We start with a table of 13 crystals that contain magnesium. Its columns show the band gap, density and mean nearest-neighbour distance, each calculated with VASP at the r2SCAN+rVV10 level. Whether every one of these crystals can be made is not something these calculations reveal, and some exist only on paper.

| crystal | structure | band gap (eV) | density (g/cm³) | mean nearest-neighbour distance (Å) |
|---|---|---|---|---|
| Lu2MgAl | Heusler | 0.00 | 7.29 | 3.096 |
| MgCdSn2O4 | P4mm | 1.32 | 6.11 | 2.134 |
| MgZn2O3 | P-3m1 | 2.59 | 5.90 | 2.111 |
| MgHgTe2 | P-4m2 | 1.00 | 5.84 | 2.796 |
| MgCd2Te3 | I-4m2 | 1.70 | 5.10 | 2.804 |
| Mg2ZrSiO6 | R3 | 5.30 | 4.46 | 1.871 |
| MgZnO2 | Pmn2_1 | 2.34 | 4.30 | 1.962 |
| MgPbS2 | P-6m2 | 0.00 | 4.14 | 2.527 |
| MgZn2CdSeS3 | Cm | 2.28 | 4.13 | 2.394 |
| Mg4Pd | Ccce | 0.00 | 3.13 | 2.626 |
| NaMgAs | P4/nmm | 1.71 | 2.99 | 2.758 |
| MgC2 | rutile | 2.81 | 2.13 | 1.549 |
| MgBeC4 | Cmmm | 2.32 | 2.02 | 1.488 |

Two crystals can share nearly the same band gap and still differ in mean nearest-neighbour distance: MgZn2CdSeS3 has 2.28 eV and 2.394 Å, while MgBeC4 has 2.32 eV and 1.488 Å. There is a tendency here: the larger the band gap, the smaller the mean nearest-neighbour distance. It does not hold for every pair. Compared with MgPbS2, MgCd2Te3 has the larger band gap (1.70 eV against 0.00 eV), yet its mean nearest-neighbour distance of 2.804 Å is larger than the 2.527 Å of MgPbS2.